All entries in the table come from SevenNet-0 calculations in SevenNet 0.13.0 and give the volume per atom and lattice parameter b of 11 crystals of space group P2_1/m that contain germanium.

<table>
<tr><th>crystal</th><th>volume per atom (Å³)</th><th>b (Å)</th></tr>
<tr><td>GeSn2Te2Se</td><td>30.15</td><td>4.3365</td></tr>
<tr><td>Pt2SiGe</td><td>16.28</td><td>3.6517</td></tr>
<tr><td>PdPtSiGe</td><td>16.03</td><td>3.6134</td></tr>
<tr><td>Pt4Si3Ge</td><td>15.84</td><td>3.5816</td></tr>
<tr><td>Pd4Si3Ge</td><td>15.28</td><td>3.3151</td></tr>
<tr><td>NiPd2IrGe2</td><td>14.86</td><td>3.8456</td></tr>
<tr><td>NiPdSiGe</td><td>14.47</td><td>3.4342</td></tr>
<tr><td>GeSnO4</td><td>12.56</td><td>3.9071</td></tr>
<tr><td>Ni4Si3Ge</td><td>12.54</td><td>3.4200</td></tr>
<tr><td>Co2SiGe</td><td>12.37</td><td>3.0199</td></tr>
<tr><td>Si2GeN4</td><td>11.26</td><td>2.9838</td></tr>
</table>

Across the table, a larger volume per atom and a larger lattice parameter b generally occur together. The trend does not hold for Pt4Si3Ge and GeSnO4, among others: Pt4Si3Ge has the larger volume per atom of the two (15.84 Å³ against 12.56 Å³) but a smaller lattice parameter b (3.5816 Å against 3.9071 Å). PdPtSiGe and NiPd2IrGe2 likewise deviate from the trend. With 16.03 Å³, the volume per atom of PdPtSiGe is larger than the 14.86 Å³ of NiPd2IrGe2, but the lattice parameter b of PdPtSiGe is smaller: 3.6134 Å against 3.8456 Å. Moving one element down its group does not change the lattice parameter b in a consistent direction (Ni4Si3Ge 3.4200 Å, Pd4Si3Ge 3.3151 Å, Pt4Si3Ge 3.5816 Å). The mean lattice parameter b is 3.3775 Å among the 8 crystals that contain silicon and 4.0297 Å among the rest. The volume per atom of GeSnO4 (12.56 Å³) is close to that of Co2SiGe (12.37 Å³), yet their lattice parameter b values differ clearly (3.9071 Å and 3.0199 Å).